## Table of volume per atom, bulk modulus and Young's modulus for crystals of three elements

This table holds volume per atom, bulk modulus and Young's modulus for 15 crystals of three elements. The values come from PET-OMat-S calculations run in UPET. The column for mean atomic mass is taken from the formula, not from the calculations.

```
crystal    structure  volume per atom (Å³)  bulk modulus (GPa)  mean atomic mass (u)  Young's modulus (GPa)
CaAs2C          R-3m                 30.92               26.44                    50                   13.3
HgPd2Se3       P-3m1                 21.98               44.17                   108                   41.8
Al6InSb7         R3m                 31.06               46.40                    81                   64.9
LaGaAu      P6_3/mmc                 23.94               66.06                   135                   65.1
Sr2MnO3         C2/c                 16.49               67.81                    46                   83.5
Mn3Fe5Pt2       R-3m                 12.21              106.49                    83                   88.2
MnCoSb6         C2/m                 24.71               62.06                   106                  108.9
CoCu2Ag         R-3m                 13.23              131.74                    73                  118.8
CoCu2Ag         P3m1                 13.23              132.47                    73                  122.2
Co2PtO4         Imma                 11.49              130.18                    54                  123.3
NiPtSi          P3m1                 13.59              164.88                    94                  151.7
TiTaAl4         Amm2                 16.03              119.46                    56                  175.8
SiGe6C3           Cm                 15.71              112.59                    50                  185.3
NbVO4        P-42_1m                 11.63              193.75                    35                  206.4
TiCuRu2       P4/mmm                 13.69              204.82                    78                  220.7
```

There is a tendency for the bulk modulus to be lower in crystals whose volume per atom is larger. An exception appears with TiCuRu2 (volume per atom 13.69 Å³, bulk modulus 204.82 GPa) and Co2PtO4 (volume per atom 11.49 Å³, bulk modulus 130.18 GPa): the crystal with the larger volume per atom, TiCuRu2, has the higher bulk modulus.